The values below are calculated, not measured. They give the minimum direct gap and volume per atom of 18 crystals that contain strontium, from MS2 runs in VASP.

| crystal | structure | minimum direct gap (eV) | volume per atom (Å³) |
|---|---|---|---|
| Sr2NbAlO6 | Fm-3m | 3.09 | 11.93 |
| SrGeO3 | cubic perovskite | 0.99 | 11.24 |
| Sr2TiSnO6 | P4/mmm | 3.39 | 12.72 |
| SrAs2O6 | P-31m | 4.21 | 12.64 |
| BaSrHf2O6 | P4/mmm | 4.18 | 14.07 |
| Sr2TiPbO6 | Amm2 | 1.82 | 13.94 |
| Sr2HfTiO6 | C2/m | 3.03 | 12.77 |
| SrHf2PbO6 | P4/mmm | 3.42 | 13.84 |
| SrMg2N2 | P-3m1 | 2.11 | 14.29 |
| Sr2ZrTiO6 | P4/mmm | 2.82 | 13.12 |
| Sr2HfTiO6 | P4/mmm | 2.88 | 12.90 |
| Sr2VAlO6 | Fm-3m | 1.57 | 10.97 |
| SrCaZr2O6 | I-42m | 4.11 | 13.52 |
| K2SrTa2O7 | I4/mmm | 2.72 | 14.42 |
| SrSnO3 | cubic perovskite | 2.62 | 13.45 |
| SrHf2SnO6 | P4/mmm | 3.14 | 13.76 |
| Sr2HfSnO6 | C2/m | 4.60 | 13.43 |
| SrH2 | fluorite | 3.40 | 16.76 |

SrH2 has the largest volume per atom in the table, 16.76 Å³. Sr2VAlO6 has the smallest, 10.97 Å³. Knowing the minimum direct gap of a crystal here does not tell us much about its volume per atom. The minimum direct gap is almost equal for SrHf2PbO6 (3.42 eV) and SrH2 (3.40 eV). The volume per atom is not: 13.84 Å³ for SrHf2PbO6, 16.76 Å³ for SrH2. These calculations do not show whether all of these crystals can be made. Some of them exist only on paper.